## Calculated band gap, mean nearest-neighbour distance, effective hole mass and density of crystals of four elements

Each row gives band gap, mean nearest-neighbour distance, effective hole mass and density for one of 13 crystals of four elements. The values come from r2SCAN calculations in VASP 6.6.1. These calculations do not tell us whether each crystal can be made. Some of them exist only on paper.

| crystal | structure | band gap (eV) | mean nearest-neighbour distance (Å) | hole mass (mₑ) | density (g/cm³) |
|---|---|---|---|---|---|
| AlGa2InSb4 | P-42m | 0.450 | 2.6922 | 0.088 | 5.22 |
| Al3InAs2P2 | Pm | 1.829 | 2.4087 | 0.295 | 3.70 |
| Al6GaBP8 | P1 | 1.664 | 2.2462 | 0.350 | 2.65 |
| In2CdSe3S | P1 | 1.546 | 2.5484 | 0.375 | 5.07 |
| MgAg2GeSe4 | I-4 | 0.969 | 2.4721 | 0.382 | 5.06 |
| Ca2ZrSnS6 | P2_1/c | 1.014 | 2.6048 | 0.626 | 3.60 |
| LaSc3Al4O12 | Im-3m | 2.102 | 1.9752 | 0.720 | 4.88 |
| Rb2Pt3Se2S2 | Fmm2 | 1.411 | 2.6661 | 0.920 | 6.79 |
| Ag6AsPSe8 | Pm | 0.491 | 2.4122 | 1.048 | 5.79 |
| Ba2SrTi3O9 | P-3m1 | 2.203 | 2.1466 | 1.179 | 5.75 |
| CaZnC2O6 | R-3 | 4.725 | 1.4798 | 2.292 | 3.48 |
| Zr2SiSnO8 | Pmmm | 2.177 | 1.9609 | 2.320 | 5.50 |
| Li2SnTeO6 | R3 | 2.704 | 1.9418 | 2.490 | 5.74 |

Of all crystals listed, CaZnC2O6 has the largest band gap (4.725 eV) and AlGa2InSb4 the smallest (0.450 eV). Where the band gap is larger, the mean nearest-neighbour distance is mostly smaller.

Rb2Pt3Se2S2 and Ag6AsPSe8 go against this tendency. Rb2Pt3Se2S2 has the larger band gap of the two (1.411 eV against 0.491 eV). Yet its mean nearest-neighbour distance is larger: 2.6661 Å against 2.4122 Å. The mean band gap is 2.782 eV for crystals that contain oxygen, of which there are 5. For the rest it is 1.172 eV.